Below are 11 crystals of space group P4mm with their Poisson's ratio and density. The values come from calculations with SevenNet-l3i5, run in SevenNet 0.13.0.

| crystal | Poisson's ratio | density (g/cm³) |
|---|---|---|
| SrMg2N2 | 0.366 | 3.235 |
| CoNiCu3Pt | 0.365 | 11.355 |
| Mg2ZnHgO4 | 0.364 | 6.651 |
| Fe2Pd3Pt3 | 0.358 | 14.175 |
| TiPbTeO2 | 0.356 | 6.862 |
| Ba2CoNiSe4 | 0.345 | 5.950 |
| CoNiCu2 | 0.341 | 8.979 |
| Mn3CoNiPt | 0.324 | 10.042 |
| Hf3Ti5N8 | 0.286 | 8.725 |
| WSeO6 | 0.246 | 5.487 |
| WTeO6 | 0.218 | 5.947 |

The Poisson's ratio varies without a clear pattern as the density changes. Among the crystals, 3 contain platinum. On average, their density is 11.857 g/cm³. The remaining crystals average 6.479 g/cm³. The results say nothing about whether each crystal can be made. Some of them exist only on paper.